For 11 crystals that contain lead, the elastic constant C11, shear modulus and elastic constant C33 were calculated with SevenNet-l3i5 in SevenNet 0.13.0, and the results are collected in the table.

```
crystal	structure	C11 (GPa)	shear modulus (GPa)	C33 (GPa)
Ca3La3Pb2	R-3m	54.05	13.4	53.87
Y6SnPb	P4/mmm	49.88	12.8	59.50
GePb2S3	P-3m1	95.10	29.5	82.10
SiGe2Pb	P-4m2	93.79	19.8	87.17
SrPbSb4O12	P-31m	204.32	42.6	98.67
La2ZrPbO6	R-3	175.45	38.0	113.31
Zr3Hf3AlPb	R-3	130.92	23.4	119.06
Fe3SnPb	R-3m	152.83	32.0	138.34
Sc2SnPbO6	R-3	204.58	54.1	192.11
Zn2GePbO6	R3	269.64	59.9	223.65
TiVPb2O6	P4/mmm	227.75	69.4	263.62
```

Of the crystals in the table, TiVPb2O6 has the highest shear modulus at 69.4 GPa, and Y6SnPb has the lowest, at 12.8 GPa. There is a tendency for a higher shear modulus to go with a higher elastic constant C11. GePb2S3 and Zr3Hf3AlPb go against this tendency. The shear modulus of GePb2S3 is higher (29.5 GPa against 23.4 GPa), while its elastic constant C11 is lower: 95.10 GPa against 130.92 GPa.